The table below lists the outward shift of the neighbours, maximum shift of a host atom and defect formation energy of 8 point defects in crystals that contain cadmium. All values were calculated with PET-OMAD-S using UPET 0.3.1.

```json
[
  {"crystal": "MgCdSeS", "crystal structure": "Pmm2", "defect": "Cd vacancy, cell of 31 atoms", "mean outward shift of neighbours (Å)": -0.376, "max. shift of a host atom (Å)": 0.87, "defect formation energy (eV)": 3.62},
  {"crystal": "SrCd2Sb2", "crystal structure": "P-3m1", "defect": "Sb vacancy, cell of 29 atoms", "mean outward shift of neighbours (Å)": -0.162, "max. shift of a host atom (Å)": 0.52, "defect formation energy (eV)": 1.86},
  {"crystal": "MgZn2Cd2S5", "crystal structure": "R3m", "defect": "Zn-on-Cd antisite (site 2 of 2), cell of 30 atoms", "mean outward shift of neighbours (Å)": -0.159, "max. shift of a host atom (Å)": 0.16, "defect formation energy (eV)": -0.44},
  {"crystal": "Zn3CdS4", "crystal structure": "P-43m", "defect": "Zn-on-Cd antisite, cell of 32 atoms", "mean outward shift of neighbours (Å)": -0.151, "max. shift of a host atom (Å)": 0.15, "defect formation energy (eV)": -0.46},
  {"crystal": "Cd2SeS", "crystal structure": "P3m1", "defect": "Cd vacancy (next to 3 S and 1 Se), cell of 35 atoms", "mean outward shift of neighbours (Å)": -0.138, "max. shift of a host atom (Å)": 0.23, "defect formation energy (eV)": 3.52},
  {"crystal": "Cd2Rh", "crystal structure": "P4/mmm", "defect": "Cd-on-Rh antisite, −0.8% biaxial strain in the (001) plane, cell of 24 atoms", "mean outward shift of neighbours (Å)": 0.045, "max. shift of a host atom (Å)": 0.07, "defect formation energy (eV)": 0.13},
  {"crystal": "MgZnCd2TeS3", "crystal structure": "Pm", "defect": "Cd-on-Zn antisite, cell of 32 atoms", "mean outward shift of neighbours (Å)": 0.161, "max. shift of a host atom (Å)": 0.18, "defect formation energy (eV)": 0.39},
  {"crystal": "CdCu3S4", "crystal structure": "P3m1", "defect": "S vacancy (site 4 of 4), cell of 31 atoms", "mean outward shift of neighbours (Å)": 0.550, "max. shift of a host atom (Å)": 0.56, "defect formation energy (eV)": 0.93}
]
```

Crystals with a larger maximum shift of a host atom tend to have a higher defect formation energy as well. The tendency does not hold for the S vacancy in CdCu3S4 and the Cd vacancy in Cd2SeS. Here the S vacancy in CdCu3S4 has the larger maximum shift of a host atom (0.56 Å, against 0.23 Å for the Cd vacancy in Cd2SeS), but its defect formation energy, 0.93 eV, is lower than the 3.52 eV found for the Cd vacancy in Cd2SeS. Energies are given for neutral defects. The pure elements serve as the reservoirs with which atoms are exchanged.